For 9 films with (110) faces, the table gives the surface energy, mean nearest-neighbour distance and band gap as we calculate them with r2SCAN+D4, using the unnamed plane-wave code.

```
crystal      crystal structure    film  surface energy (J/m²)  mean nearest-neighbour distance (Å)  band gap (eV)
In(110)                    fcc   9.8 Å                   0.50                                 3.21           0.00
CdTe(110)          zinc blende   9.4 Å                   0.34                                 2.78           1.88
GaSb(110)          zinc blende   6.6 Å                   0.69                                 2.64           0.21
ZnTe(110)          zinc blende   6.6 Å                   0.43                                 2.59           1.86
BeTe(110)          zinc blende  13.9 Å                   0.55                                 2.41           1.94
AgGaS2(110)              I-42d  14.0 Å                   0.59                                 2.31           2.06
ZnCdO2(110)             P4/mmm   9.0 Å                   0.74                                 2.16           0.30
MgO(110)             rock salt  10.5 Å                   2.63                                 2.04           2.70
MgF2(110)               rutile  16.4 Å                   0.87                                 1.95           6.96
```

In(110) gives the smallest band gap we find in this table, 0.00 eV, while MgF2(110) gives the largest band gap, 6.96 eV. We see band gap and mean nearest-neighbour distance move in opposite directions in most rows: a crystal with a larger band gap usually has a smaller mean nearest-neighbour distance. CdTe(110) and ZnCdO2(110) go against this tendency: CdTe(110) has the larger band gap (1.88 eV against 0.30 eV), yet its mean nearest-neighbour distance is larger, 2.78 Å against 2.16 Å.